### Computed values of maximum shift of a host atom and outward shift of the neighbours: point defects in crystals that contain iron

This table contains calculated maximum shift of a host atom and outward shift of the neighbours for 9 point defects in crystals that contain iron. Method: PBE. Program: GPAW.

```
crystal    crystal structure                                      defect  max. shift of a host atom (Å)  mean outward shift of neighbours (Å)
BiFeO3                   R3c         Fe-on-Bi antisite, cell of 30 atoms                           0.42                                -0.227
Al3Ga3Fe2               P2/m  Ga vacancy (site 1 of 3), cell of 31 atoms                           0.29                                -0.027
V2FePd                P4/mmm          V-on-Fe antisite, cell of 32 atoms                           0.14                                 0.044
FeAs2                   Pnnm                Fe vacancy, cell of 23 atoms                           0.10                                -0.039
HfFe2            cubic Laves         Hf-on-Fe antisite, cell of 24 atoms                           0.08                                 0.067
Ga3Fe               P4_2/mnm                Fe vacancy, cell of 31 atoms                           0.08                                -0.048
FeTe               NiAs type                Fe vacancy, cell of 31 atoms                           0.06                                 0.019
NbAlFe2              Heusler                Nb vacancy, cell of 31 atoms                           0.04                                -0.044
TiFe2Sn              Heusler                Ti vacancy, cell of 31 atoms                           0.04                                 0.008
```

The outward shift of the neighbours is largest for the Hf-on-Fe antisite in HfFe2 (0.067 Å) and smallest for the Fe-on-Bi antisite in BiFeO3 (-0.227 Å). The data give no consistent trend of outward shift of the neighbours with maximum shift of a host atom.